Crystals that contain tellurium: density and minimum optical phonon frequency

For 11 crystals that contain tellurium I have computed the density and minimum optical phonon frequency with LDA, using SIESTA. The results are collected in the table below. Note that only the mean atomic mass is not calculated here: it is determined by the formula.

| crystal | structure | density (g/cm³) | mean atomic mass (u) | min. optical phonon at Γ (cm⁻¹) |
|---|---|---|---|---|
| W2Te3Se | P3m1 | 10.0 | 138.2 | 28.5 |
| NbTe2 | P6_3/mmc | 7.7 | 116.0 | 33.0 |
| MgHgTeSe | Pmm2 | 5.9 | 107.9 | 24.9 |
| InSbTe2S | R3m | 6.4 | 104.8 | 56.6 |
| Cu3SbTe4 | I-42m | 6.3 | 102.8 | 46.2 |
| PbAs2Te2S2 | R3m | 6.7 | 96.6 | -36.7 |
| Cd4TeSe2S | P3m1 | 5.7 | 95.9 | 20.6 |
| AsTe3H | R-3 | 6.6 | 91.7 | -688.6 |
| AlCuTe2 | P3m1 | 5.4 | 86.4 | 31.6 |
| LiAl2AgTe4 | I-4 | 4.9 | 84.9 | 36.5 |
| Al4TeSe2S | R3m | 3.6 | 53.2 | 22.2 |

The highest density in the table belongs to W2Te3Se and the lowest to Al4TeSe2S. There is a tendency, though not a strict one, for the mean atomic mass to increase with the density. A counterexample: PbAs2Te2S2 (density 6.7 g/cm³, mean atomic mass 96.6 u) and MgHgTeSe (density 5.9 g/cm³, mean atomic mass 107.9 u). The density of PbAs2Te2S2 is higher, yet its mean atomic mass is lower. Despite its heavier atoms, MgHgTeSe is less dense than PbAs2Te2S2. The reason is the volume per atom, 30.30 Å³ for MgHgTeSe and 24.00 Å³ for PbAs2Te2S2. If I take only the 3 crystals that contain aluminium, the mean density comes to 4.6 g/cm³. The remaining crystals give a mean of 6.9 g/cm³.

With LDA, one should expect volumes slightly below the measured values and densities slightly above them. In the table of phonon frequencies, a negative entry stands for an imaginary frequency. Where one appears, I take it to mean that the structure is not stable in this form.